The work function, surface energy and mean nearest-neighbour distance below were calculated for 10 films with (110) faces with PBEsol, using GPAW.

\begin{tabular}{lrrrrr}
\hline
crystal & crystal structure & film & work function (eV) & surface energy (J/m²) & mean nearest-neighbour distance (Å) \\
\hline
TaP(110) & I4\_1md & 8.2 Å & 4.08 & 2.617 & 2.463 \\
MoSi2(110) & I4/mmm & 13.5 Å & 4.25 & 2.417 & 2.553 \\
NiCuAgSn(110) & F-43m & 4.4 Å & 4.35 & 1.065 & 2.575 \\
Pd(110) & fcc & 8.2 Å & 4.90 & 2.003 & 2.675 \\
InAs(110) & rock salt & 12.0 Å & 4.71 & 0.640 & 2.746 \\
BaGe2(110) & I4\_1/amd & 10.0 Å & 3.24 & 0.601 & 2.754 \\
Ti2HgSn(110) & Pmmm & 7.3 Å & 4.28 & 1.265 & 2.843 \\
LuYAgOs(110) & F-43m & 7.2 Å & 3.72 & 1.480 & 2.876 \\
InAu(110) & P4/mmm & 10.4 Å & 4.34 & 0.462 & 2.922 \\
InPbTe2(110) & P4/mmm & 9.5 Å & 4.38 & 0.244 & 3.085 \\
\hline
\end{tabular}

Where the mean nearest-neighbour distance is larger, the surface energy is usually lower. Compare LuYAgOs(110) and InAs(110): the mean nearest-neighbour distance of LuYAgOs(110) is larger (2.876 Å against 2.746 Å), but its surface energy is higher (1.480 J/m² against 0.640 J/m²).